The density of states near the Fermi level and maximum atomic spin moment given here for 6 zinc-doped crystals were obtained by calculation, with PBE as the method and GPAW 26.7.0 as the code.

| crystal | crystal structure | defect | DOS within 0.4 eV of the Fermi level (states/eV per atom) | max. spin moment of an atom (μB) |
|---|---|---|---|---|
| HfMnBe24 | C2/m | Zn-doped, cell of 26 atoms | 0.21 | 2.340 |
| Mg3FeB8 | Cmmm | Zn-doped, cell of 24 atoms | 0.32 | 1.740 |
| Co3Ir | P6_3/mmc | Zn-doped, cell of 24 atoms | 1.27 | 1.603 |
| AlFe | CsCl type | Zn-doped, cell of 32 atoms | 1.08 | 1.199 |
| Co3S4 | Fd-3m | Zn-doped, cell of 28 atoms | 0.61 | 0.692 |
| TaCo2 | cubic Laves | Zn-doped, cell of 24 atoms | 1.39 | 0.200 |

The largest maximum atomic spin moment in this set belongs to Zn-doped HfMnBe24 (2.340 μB), and the smallest maximum atomic spin moment belongs to Zn-doped TaCo2 (0.200 μB). As a broad tendency, the crystals with a larger maximum atomic spin moment are the ones with a lower density of states near the Fermi level, though not in every case. The comparison between Zn-doped Co3Ir and Zn-doped Co3S4 departs from this pattern, since Zn-doped Co3Ir has the larger maximum atomic spin moment, 1.603 μB against 0.692 μB, while its density of states near the Fermi level is higher, 1.27 states/eV per atom against 0.61 states/eV per atom.